Crystals that contain indium compared by density and volume per atom

For a first look at crystals that contain indium, the table shows the density and volume per atom of 9 of them, as calculated with MACE-MPA-0 in MACE 0.3.16. Unlike the other columns, the mean atomic mass is not calculated from the crystal structure but from the formula alone.

\begin{tabular}{lrrr}
\hline
crystal & density (g/cm³) & volume per atom (Å³) & mean atomic mass (u) \\
\hline
YSc3Ga3In2N9 (P31m) & 6.32 & 11.510 & 43.81 \\
Y2ScInN4 (Cm) & 6.03 & 13.539 & 49.20 \\
AlGa2InPN3 (Pm) & 5.09 & 14.449 & 44.28 \\
InCu3O2 (R-3m) & 5.84 & 15.983 & 56.24 \\
InO (I4/mmm) & 5.71 & 19.031 & 65.41 \\
In4NiAg (I422) & 8.27 & 20.947 & 104.31 \\
Li2InPb (Heusler) & 6.48 & 21.509 & 83.97 \\
InCuSe2 (P-4m2) & 5.49 & 25.412 & 84.08 \\
GaInSb2 (Pm) & 5.41 & 32.859 & 107.02 \\
\hline
\end{tabular}

Crystals with a higher mean atomic mass mostly have a larger volume per atom as well. Y2ScInN4 and AlGa2InPN3 go against this. With 49.20 u, Y2ScInN4 has the higher mean atomic mass (for AlGa2InPN3 it is 44.28 u), but the volume per atom of Y2ScInN4, 13.539 Å³, is smaller than that of AlGa2InPN3, 14.449 Å³.